# Computed density and volume per atom of crystals of space group F222 that contain silicon

I ran PBE calculations in SIESTA for 12 crystals of space group F222 that contain silicon, and the table gives the density and volume per atom that came out of them.

```
crystal     density (g/cm³)  volume per atom (Å³)
TaWSi4                  9.2                 14.30
HfCoNiSi2               8.6                 13.57
TiTaSi2Ge2              7.7                 15.45
ZrVSi4                  4.7                 14.83
HfTiSi4                 6.1                 15.32
ZrHfSi4                 6.4                 16.47
TiVSi4                  4.3                 13.52
ZrTaSi4                 6.8                 15.59
TiSiGe                  5.4                 15.28
VMoSi2Ge2               6.7                 14.39
ZrSiGe                  6.0                 17.59
HfSiGe                  9.0                 17.18
```

The density and the volume per atom do not appear to be related in any clear way here. I obtain the density by dividing the mean atomic mass by the volume per atom. If the mass is in u and the volume in Å³, the factor 1.6605 converts the result to g/cm³. The volume per atom ranges from 13.52 Å³ for TiVSi4 to 17.59 Å³ for ZrSiGe. Of the crystals in the table, 3 contain vanadium. Their mean volume per atom is 14.25 Å³, while the others average 15.64 Å³. The series TiSiGe 15.28 Å³, ZrSiGe 17.59 Å³, HfSiGe 17.18 Å³ differs in a single element, taken from successive rows of one group, yet the volume per atom does not move steadily one way.